Shown below are 11 crystals of space group Pa-3 with their mean nearest-neighbour distance, minimum direct gap and formation energy. All values were calculated with r2SCAN using VASP.

```
crystal  mean nearest-neighbour distance (Å)  minimum direct gap (eV)  formation energy (eV/atom)
SnS2O6                                 1.598                    3.007                       −1.40
SiN2                                   1.614                    6.353                       −0.68
SnSe2O6                                1.751                    3.801                       −1.17
SnTe2O6                                1.893                    4.367                       −1.37
MgF2                                   2.009                    8.070                       −3.82
PdP2                                   2.248                    0.857                       −0.44
PtP2                                   2.252                    1.761                       −0.80
AlAs                                   2.409                    0.787                       −0.45
PtAs2                                  2.448                    1.111                       −0.61
AlSb                                   2.639                    0.318                       −0.12
MgTe2                                  2.832                    1.394                       −0.71
```

The highest formation energy in the table belongs to AlSb (−0.12 eV/atom), the lowest to MgF2 (−3.82 eV/atom). The formation energy and the minimum direct gap broadly move in opposite directions: where the formation energy is higher, the minimum direct gap is mostly smaller. The trend does not hold everywhere. Compared with SnS2O6, SiN2 has a higher formation energy (−0.68 eV/atom against −1.40 eV/atom), but its minimum direct gap is larger (6.353 eV against 3.007 eV). No steady trend in formation energy appears in SnS2O6 −1.40 eV/atom, SnSe2O6 −1.17 eV/atom, SnTe2O6 −1.37 eV/atom, even though only one element moves down its group.